Listed are 9 films with (100) faces that contain sulfur with their surface energy, electron affinity, ionisation energy and minimum direct gap, all calculated with PBEsol as implemented in VASP.

```
crystal,crystal structure,film,surface energy (J/m²),electron affinity (eV),ionisation energy (eV),minimum direct gap (eV)
LiCuS2(100),Pnnm,8.8 Å,0.334,5.2,5.8,0.9
AgBiSCl2(100),Cmcm,8.0 Å,0.273,4.3,5.9,1.6
Ag3PS4(100),Pmn2_1,11.3 Å,0.317,3.9,5.6,1.8
Ba2ZrS4(100),I4/mmm,12.3 Å,0.492,3.7,4.5,1.0
Sn2SeS(100),Pmn2_1,4.1 Å,0.297,4.1,4.9,1.0
Li3PS4(100),I-42m,13.9 Å,0.495,3.6,5.7,2.2
LiGaSeS(100),Pmn2_1,3.9 Å,0.260,3.6,6.0,2.5
Mg5TeS4(100),I-4m2,6.2 Å,0.567,3.2,5.0,1.8
RbLiS(100),P4/nmm,6.5 Å,0.430,1.9,4.0,2.1
```

The minimum direct gap ranges from 0.9 eV for LiCuS2(100) to 2.5 eV for LiGaSeS(100). The electron affinity tends to run against the minimum direct gap: a larger minimum direct gap usually comes with a smaller electron affinity. LiGaSeS(100) and RbLiS(100) go against this tendency: LiGaSeS(100) has the larger minimum direct gap (2.5 eV against 2.1 eV), yet its electron affinity is larger (3.6 eV against 1.9 eV).